The following table gives the calculated change in volume per atom and distance to the site's neighbours for each of 16 point defects in crystals that contain lithium. All values were obtained with PET-MAD-S 1.6 in UPET.

\begin{tabular}{lrrrr}
\hline
crystal & crystal structure & defect & change in volume (\%) & mean distance to neighbours (Å) \\
\hline
SrLi2GeS4 & I-42m & Al-doped, +0.8\% biaxial strain in the (001) plane, cell of 32 atoms & 0.1 & 2.239 \\
NaLi3S2 & Fd-3m & Zn-doped, cell of 24 atoms & 2.1 & 2.672 \\
LiFeP & P4/nmm & 25\% Sb & 9.0 & 2.472 \\
Li3Ag3Sn2 & Pmm2 & Sb-doped, cell of 32 atoms & 0.4 & 2.964 \\
Li3Ag3BrCl5 & P3m1 & Mg-doped, cell of 36 atoms & -0.1 & 2.614 \\
Li2ZnGe & F-43m & Cu-doped, cell of 32 atoms & -1.3 & 2.569 \\
Li2Ga4PtRh & R-3m & In-doped, +2\% biaxial strain in the (0001) plane, cell of 32 atoms & 0.6 & 2.906 \\
Li2CuSn & F-43m & 12.5\% Ni & -0.6 & 2.666 \\
LiAg3 & I4/mmm & 16.7\% Ni & -6.6 & 2.784 \\
Li7Pb2 & Cmmm & Cd-doped, cell of 36 atoms & -0.3 & 3.078 \\
LiZrSiP & P4/nmm & Cd-doped, cell of 32 atoms & 1.5 & 2.600 \\
LiZnSb & P6\_3mc & In-doped, cell of 24 atoms & 3.2 & 2.932 \\
LiAlO2 & P4\_12\_12 & Mg-doped, cell of 32 atoms & 1.7 & 1.992 \\
Li7Mg & P-6m2 & Zn-doped, cell of 48 atoms & -2.2 & 2.948 \\
LiInAg2 & Heusler & Mg-doped, cell of 32 atoms & 0.7 & 2.940 \\
LiHg3 & P6\_3/mmc & 25\% Mg, +1.2\% biaxial strain in the (0001) plane & 0.3 & 3.122 \\
\hline
\end{tabular}

In this table, the distance to the site's neighbours and the change in volume per atom show no clear relation to each other.